Minimum direct gaps for crystals that contain tantalum

Below are the minimum direct gaps of 12 crystals that contain tantalum. These were computed, not measured. We used MS2 as run in VASP. Before these calculations, the structures were relaxed with r2SCAN. Unlike the other columns, the mean atomic mass was not computed. It was derived from the formula.

```
crystal     structure  mean atomic mass (u)  minimum direct gap (eV)
ScTaO4         P2_1/c                 48.32                      2.8
Ta2O5            Cmmm                 63.13                      3.0
TaCu3Se2S2       Cmm2                 74.21                      2.3
LuTaO4             Pc                 69.99                      3.8
ScTaO4           P2/c                 48.32                      4.4
TaVO5          P2_1/m                 44.56                      2.0
TaSN           P2_1/c                 75.67                      0.3
Ta2O5            C2/c                 63.13                      3.5
ScTaO4           C2/c                 48.32                      4.1
TaNb2PO10          Pm                 39.84                      1.9
LaLuTaNbO8         P2                 59.64                      4.0
ScTaO4          P-4m2                 48.32                      3.0
```

The minimum direct gap ranged from 0.3 eV for TaSN to 4.4 eV for ScTaO4 (P2/c). No clear pattern connected mean atomic mass with minimum direct gap among these crystals.